Here are band gaps for 6 crystals of space group Pna2_1. The calculations used r2SCAN+rVV10 and were carried out in VASP. The crystal structures were relaxed with PBE before these calculations. The column of mean atomic mass comes from the chemical formula alone.

```
crystal	mean atomic mass (u)	band gap (eV)
ScAlN2	25	3.4
MgSiP2	29	2.1
InAlN2	42	1.9
CrInO3	43	1.4
InCuO2	53	0.7
LiInSe2	70	2.0
```

Crystals with a larger band gap mostly have a lower mean atomic mass. Compare LiInSe2 with CrInO3. The band gap of LiInSe2, 2.0 eV, is larger than the 1.4 eV of CrInO3. The mean atomic mass of LiInSe2, 70 u, is higher than the 43 u of CrInO3. This goes against the tendency. The band gap ranges from 0.7 eV for InCuO2 to 3.4 eV for ScAlN2.